Minimum direct gaps for a set of crystals that contain molybdenum

Calculated minimum direct gaps are tabulated for 7 crystals that contain molybdenum. Calculations were done with AM05 in ABINIT. Structures were relaxed beforehand with rev-vdW-DF2, not with the method used here. No calculation was needed for the mean atomic mass, which follows directly from the formula.

| crystal | structure | minimum direct gap (eV) | mean atomic mass (u) |
|---|---|---|---|
| MoS2 | P6_3/mmc | 1.67 | 53.36 |
| MoSe2 | P6_3/mmc | 1.42 | 84.63 |
| WMoSe4 | P-3m1 | 1.27 | 99.28 |
| WMo3Te3Se5 | P3m1 | 0.66 | 104.11 |
| MoTe2 | P6_3/mmc | 1.02 | 117.05 |
| WMoTe4 | P-3m1 | 0.91 | 131.70 |
| WMoTe4 | C2/m | 0.93 | 131.70 |

A larger minimum direct gap mostly goes with a lower mean atomic mass here. Against this trend, the mean atomic mass of WMoTe4 (C2/m) (131.70 u) is higher than that of WMo3Te3Se5 (104.11 u), even though the minimum direct gap of WMoTe4 (C2/m) (0.93 eV) is larger than that of WMo3Te3Se5 (0.66 eV). The 4 crystals that contain tellurium have a mean minimum direct gap of 0.88 eV, the others a mean of 1.45 eV. A steady fall in minimum direct gap is seen as one element moves down its group: MoS2 1.67 eV, MoSe2 1.42 eV, MoTe2 1.02 eV.